Calculated densities of states near the Fermi level of crystals of two elements

For 13 crystals of two elements, the densities of states near the Fermi level have been calculated with PBE+D3(BJ), using GPAW. The results are collected in the table below. Structural relaxation had been carried out in advance with PBE, and the resulting geometries were used as given. It should be stated that the mean atomic mass follows from the formula alone and is not a calculated quantity.

```
crystal               DOS within 0.2 eV of the Fermi level (states/eV per atom)  mean atomic mass (u)
GaBi (zinc blende)                                                         0.12                   139
RbC8 (P6/mmm)                                                              0.23                    20
Au5Bi (R32)                                                                0.25                   199
Au5Sb (R32)                                                                0.27                   184
Ag3Sn (Pmmn)                                                               0.28                   111
Al2Cu (antifluorite)                                                       0.28                    39
Ca2N (R-3m)                                                                0.31                    31
GePb3 (P-4m2)                                                              0.31                   174
Hg2B (rutile)                                                              0.34                   137
Al3Ag (C2/m)                                                               0.37                    47
Ag2B (rutile)                                                              0.37                    76
LuGa3 (Cu3Au type)                                                         0.38                    96
LaIn3 (Cu3Au type)                                                         0.54                   121
```

At the upper end of the range, LaIn3 reaches a density of states near the Fermi level of 0.54 states/eV per atom. At the lower end stands GaBi, with 0.12 states/eV per atom. The values of mean atomic mass and density of states near the Fermi level do not appear to be related in any systematic way here. GaBi and Hg2B show that a similar mean atomic mass need not imply a similar density of states near the Fermi level: their mean atomic masses are 139 u and 137 u, their densities of states near the Fermi level 0.12 states/eV per atom and 0.34 states/eV per atom.